# Calculated shear modulus, bulk modulus and Debye temperature of crystals that contain tellurium

Here the shear modulus, bulk modulus and Debye temperature of 8 crystals that contain tellurium are shown. Each value was calculated in MACE, with MACE-MPA-0 as the method.

```
crystal      structure  shear modulus (GPa)  bulk modulus (GPa)  elastic Debye temperature (K)
Ni2PtTeO6           R3                 50.3               153.3                            380
Ca4Te3Se         Pm-3m                 26.7                38.2                            266
Zn6Te2SeS3        Pmm2                 22.8                53.9                            253
Pb4Te3S          Pm-3m                 19.9                38.6                            166
Zn4TeSe2O        P-42m                 19.3                61.2                            226
CdPb3Te2Se2     P2_1/m                 16.8                38.1                            157
AuSbTe2            R3m                 12.5                23.2                            133
Ba2Te3          I4_1md                 12.2                27.5                            145
```

As a rule, crystals with a higher Debye temperature are seen to have a higher shear modulus as well, although there are exceptions. The trend does not hold everywhere. Compared with Pb4Te3S, Zn4TeSe2O has a higher Debye temperature (226 K against 166 K), but its shear modulus is lower (19.3 GPa against 19.9 GPa). For Ni2PtTeO6, the Debye temperature is highest in the table, at 380 K. For AuSbTe2, it is lowest, at 133 K.

These results do not indicate whether each crystal can be made. Some of the crystals have so far been described only on paper.